Single layers that contain oxygen compared by mean nearest-neighbour distance and minimum direct gap

For 19 single layers that contain oxygen, the mean nearest-neighbour distance and minimum direct gap below were calculated with PBEsol in VASP 6.6.1.

| crystal | mean nearest-neighbour distance (Å) | minimum direct gap (eV) |
|---|---|---|
| Tl2O | 2.5176 | 0.76 |
| PtO2 | 2.0289 | 2.18 |
| AlGaO3 | 1.8216 | 2.25 |
| CdPb5O6 | 2.2478 | 2.32 |
| CrWO6 | 1.7180 | 1.26 |
| As2BrClO2 | 2.0958 | 2.80 |
| Al2GaIn3O6 | 1.9575 | 0.90 |
| CrMoO6 | 1.6999 | 1.45 |
| BePO3 | 1.6363 | 3.62 |
| Mg5CdO6 | 1.9853 | 2.65 |
| CdGe5O6 | 1.9734 | 1.30 |
| MgSn5O6 | 2.1201 | 2.79 |
| CaSn3O4 | 2.1695 | 1.87 |
| Hf2GeSnO6 | 2.0443 | 3.46 |
| HfTiO6 | 1.7744 | 2.09 |
| YClO | 2.4725 | 4.98 |
| AlBCO | 1.7070 | 2.05 |
| TiSnO3 | 1.9886 | 2.45 |
| CdBiClO2 | 2.2180 | 3.21 |

No clear link between minimum direct gap and mean nearest-neighbour distance appears in these data. The minimum direct gap ranges from 0.76 eV for Tl2O to 4.98 eV for YClO. Those that contain chlorine, 3 in all, average 3.66 eV in minimum direct gap. The remaining crystals average 2.09 eV.